The table below lists the formation energy, density and lattice parameter c of 9 crystals of space group P-31m. I calculated all values with vdW-DF-C09 in SIESTA 5.4.2.

```
crystal   formation energy (eV/atom)  density (g/cm³)   c (Å)
Mg2CdCl6                      -1.923              3.0  5.7564
MgCd2Cl6                      -1.648              3.6  5.7416
CaCo2O6                       -1.565              4.2  4.9351
CaRh2O6                       -1.438              5.2  4.7031
CaIr2O6                       -1.501              7.7  4.6863
La2MoO6                       -2.802              6.0  4.4885
Tl2MoO6                       -1.248              8.5  4.4865
In2MoO6                       -1.794              6.5  4.4233
Al2MoO6                       -2.716              4.8  4.2594
```

- The density and the lattice parameter c largely move against each other: the higher the one, the smaller the other, as a rule.
- The tendency does not hold for CaIr2O6 compared with Al2MoO6. Although the density of CaIr2O6 is higher (7.7 g/cm³ against 4.8 g/cm³), its lattice parameter c, 4.6863 Å, is larger than the 4.2594 Å of Al2MoO6.
- If I separate the 4 crystals that contain molybdenum from the others, their mean density comes to 6.5 g/cm³, compared with 4.7 g/cm³.
- The highest density in the table belongs to Tl2MoO6, at 8.5 g/cm³, and the lowest to Mg2CdCl6, at 3.0 g/cm³.
- The density increases step by step as one element moves down its group: CaCo2O6 4.2 g/cm³, CaRh2O6 5.2 g/cm³, CaIr2O6 7.7 g/cm³.